This table holds the volume per atom, bulk modulus and band gap for 8 crystals that contain silicon. None of it is measured: the numbers were computed with r2SCAN+SOC, using the unnamed code. Unlike the other columns, the mean atomic mass is simply worked out from the formula.

```
crystal           volume per atom (Å³)  bulk modulus (GPa)  mean atomic mass (u)  band gap (eV)
Si4Sn (C2/m)                     22.66               81.61                    46          0.446
Si4Ge (C2/m)                     20.62               92.04                    37          0.719
TiSiO4 (C2)                      17.50               13.65                    23          4.122
SiO2 (P4_12_12)                  14.34               14.58                    20          6.341
PdMoSi2 (P4/mmm)                 13.90              188.06                    65          0.000
PdIrSi2 (P4/mmm)                 13.57              202.94                    89          0.000
PdRuSi2 (P4/mmm)                 13.18              209.86                    66          0.000
RuSi (CsCl type)                 12.36              282.23                    65          0.000
```

On the whole, the bulk modulus goes down as the band gap goes up. Expect some exceptions. An exception to watch for is Si4Ge. Its band gap of 0.719 eV is above the 0.446 eV of Si4Sn, and still its bulk modulus (92.04 GPa) is higher than that of Si4Sn (81.61 GPa). Of all the entries, RuSi has the highest bulk modulus, at 282.23 GPa, and TiSiO4 has the lowest, at 13.65 GPa. The 3 crystals that contain palladium have a mean bulk modulus of 200.29 GPa. The others average 96.82 GPa.